Computed maximum atomic spin moment and substitution energy for point defects in crystals that contain germanium

For 8 point defects in crystals that contain germanium, the table lists maximum atomic spin moment and substitution energy. These are calculated values, obtained with r2SCAN in GPAW.

| crystal | crystal structure | defect | max. spin moment of an atom (μB) | substitution energy (eV) |
|---|---|---|---|---|
| Si3Ge3N8 | P31c | Sb-doped, cell of 28 atoms | 0.2 | 3.8 |
| MgGeP2 | I-42d | Bi-doped, cell of 40 atoms | 0.1 | 3.4 |
| Ge3N4 | Fd-3m | Mn-doped, cell of 28 atoms | 2.9 | -1.1 |
| CdGeP2 | I-42d | Ni-doped, cell of 32 atoms | 0.8 | 1.3 |
| ZnGeN2 | Pna2_1 | V-doped, cell of 32 atoms | 0.9 | -1.1 |
| Si3GeO8 | C2 | Al-doped, cell of 24 atoms | 0.1 | 2.6 |
| GeCS4 | I-4 | Sb-doped, cell of 30 atoms | 0.1 | 1.6 |
| HfGe5N8 | I-4 | Al-doped, cell of 28 atoms | 0.0 | -1.6 |

The substitution energy is highest for Sb-doped Si3Ge3N8, at 3.8 eV, and lowest for Al-doped HfGe5N8, at -1.6 eV. Comparing substitution energy with maximum atomic spin moment across these crystals, I find no recognisable pattern. These are neutral defects, and the energies are for atoms swapped with the pure elements.